## Crystals of space group Pm compared by density of states near the Fermi level and lattice parameter b

The table below lists the density of states near the Fermi level and lattice parameter b of 7 crystals of space group Pm, all calculated with TPSS in VASP 6.6.1.

```
crystal      DOS within 0.2 eV of the Fermi level (states/eV per atom)  b (Å)
CoNi2PtSi4                                                        0.27  3.344
ZrTi2NiSi4                                                        0.58  3.715
NiPd3Si2Ge2                                                       0.27  3.437
Ta2W3C2N3                                                         0.20  2.857
CoPtIr2Si4                                                        0.25  3.332
Ti2PdPtSi4                                                        0.28  3.773
Nb2W3C2N3                                                         0.19  2.858
```

The density of states near the Fermi level ranges from 0.19 states/eV per atom for Nb2W3C2N3 up to 0.58 states/eV per atom for ZrTi2NiSi4. As a general trend, a crystal with a larger lattice parameter b tends to have a higher density of states near the Fermi level too.

Compare Ti2PdPtSi4 with ZrTi2NiSi4. The lattice parameter b is 3.773 Å for Ti2PdPtSi4 and 3.715 Å for ZrTi2NiSi4, so Ti2PdPtSi4 has the larger lattice parameter b, but its density of states near the Fermi level is lower: 0.28 states/eV per atom against 0.58 states/eV per atom. If we separate out the 3 crystals that contain nickel, their mean density of states near the Fermi level comes to 0.37 states/eV per atom, compared with 0.23 states/eV per atom for the rest.